Below are the net spin moment per atom and formation energy of 9 crystals that contain indium. They were calculated, not measured. The method was r2SCAN, and the program was VASP. The mean atomic mass depends only on the formula. It is not an output of the calculations.

```
crystal    structure  mean atomic mass (u)  net moment per atom (μB)  formation energy (eV/atom)
Sc2TiInO6         R3                 34.86                     0.100                     -3.1398
In2NiF4       I4/mmm                 52.05                     0.286                     -1.9451
In2FeF4       I4/mmm                 51.64                     0.576                     -1.9360
In2CoF4       I4/mmm                 52.08                     0.429                     -1.8751
In2NiO4       spinel                 50.33                     0.286                     -1.4623
In2NiO4       I4/mmm                 50.33                     0.242                     -1.2222
Sm3InN         Pm-3m                115.98                     3.334                     -0.9686
InCoAgAu       F-43m                119.65                     0.468                      0.0864
InFe5           Cmmm                 65.67                     2.249                      0.1065
```

The net spin moment per atom and the mean atomic mass tend to rise together. This holds for most, though not necessarily all, entries. An exception appears with In2FeF4 and In2CoF4. With 0.576 μB, In2FeF4 has the larger net spin moment per atom, while In2CoF4 has 0.429 μB. The mean atomic mass of In2FeF4, 51.64 u, is lower than the 52.08 u of In2CoF4. A further exception involves InFe5 and InCoAgAu. The net spin moment per atom is 2.249 μB for InFe5 and 0.468 μB for InCoAgAu. So InFe5 has the larger net spin moment per atom. Its mean atomic mass of 65.67 u is nevertheless lower than the 119.65 u of InCoAgAu. The 3 crystals that contain oxygen have a mean net spin moment per atom of 0.209 μB. The others have a mean of 1.224 μB. The net spin moment per atom ranges from 0.100 μB for Sc2TiInO6 to 3.334 μB for Sm3InN.